Computed volume per atom, density and minimum direct gap for crystals of space group P3m1 that contain oxygen

This memo covers 15 crystals of space group P3m1 that contain oxygen. Their volume per atom, density and minimum direct gap come from LAK calculations run in VASP and are given in the table that follows.

```json
[
  {"crystal": "LuYO3", "volume per atom (Å³)": 13.5, "density (g/cm³)": 7.67, "minimum direct gap (eV)": 4.8},
  {"crystal": "YScO3", "volume per atom (Å³)": 12.7, "density (g/cm³)": 4.76, "minimum direct gap (eV)": 4.6},
  {"crystal": "LuScO3", "volume per atom (Å³)": 12.3, "density (g/cm³)": 7.25, "minimum direct gap (eV)": 4.5},
  {"crystal": "LaYSc2O6", "volume per atom (Å³)": 13.4, "density (g/cm³)": 5.13, "minimum direct gap (eV)": 4.2},
  {"crystal": "Zr2HfPb3O9", "volume per atom (Å³)": 15.0, "density (g/cm³)": 8.33, "minimum direct gap (eV)": 3.7},
  {"crystal": "ScInO3", "volume per atom (Å³)": 12.1, "density (g/cm³)": 5.69, "minimum direct gap (eV)": 2.8},
  {"crystal": "MgZnO2", "volume per atom (Å³)": 12.1, "density (g/cm³)": 4.18, "minimum direct gap (eV)": 2.5},
  {"crystal": "BaTiO3", "volume per atom (Å³)": 14.2, "density (g/cm³)": 5.45, "minimum direct gap (eV)": 2.4},
  {"crystal": "CaZnO2", "volume per atom (Å³)": 15.1, "density (g/cm³)": 3.77, "minimum direct gap (eV)": 2.1},
  {"crystal": "LaYIn2O6", "volume per atom (Å³)": 14.0, "density (g/cm³)": 6.55, "minimum direct gap (eV)": 2.1},
  {"crystal": "ScBiO3", "volume per atom (Å³)": 13.8, "density (g/cm³)": 7.29, "minimum direct gap (eV)": 2.1},
  {"crystal": "CsLiSO", "volume per atom (Å³)": 26.0, "density (g/cm³)": 3.00, "minimum direct gap (eV)": 1.2},
  {"crystal": "RbLiSO", "volume per atom (Å³)": 22.8, "density (g/cm³)": 2.56, "minimum direct gap (eV)": 1.0},
  {"crystal": "KLiSO", "volume per atom (Å³)": 20.4, "density (g/cm³)": 1.91, "minimum direct gap (eV)": 0.8},
  {"crystal": "NaLiSO", "volume per atom (Å³)": 16.3, "density (g/cm³)": 1.99, "minimum direct gap (eV)": 0.5}
]
```

The largest minimum direct gap in the table belongs to LuYO3, and the smallest minimum direct gap belongs to NaLiSO. Sorting by volume per atom and by minimum direct gap gives broadly opposite orders, since crystals with a larger volume per atom tend to have a smaller minimum direct gap.

LuYO3 and ScInO3 go against this tendency. The volume per atom of LuYO3 (13.5 Å³) is larger than that of ScInO3 (12.1 Å³), yet its minimum direct gap (4.8 eV) is larger than the minimum direct gap of ScInO3 (2.8 eV). LaYSc2O6 and MgZnO2 are a further exception. The volume per atom is larger for LaYSc2O6 (13.4 Å³) than for MgZnO2 (12.1 Å³), but the minimum direct gap does not follow, since 4.2 eV for LaYSc2O6 is larger than 2.5 eV for MgZnO2. The mean minimum direct gap is 0.9 eV among the 4 crystals that contain sulfur and 3.3 eV among those that do not.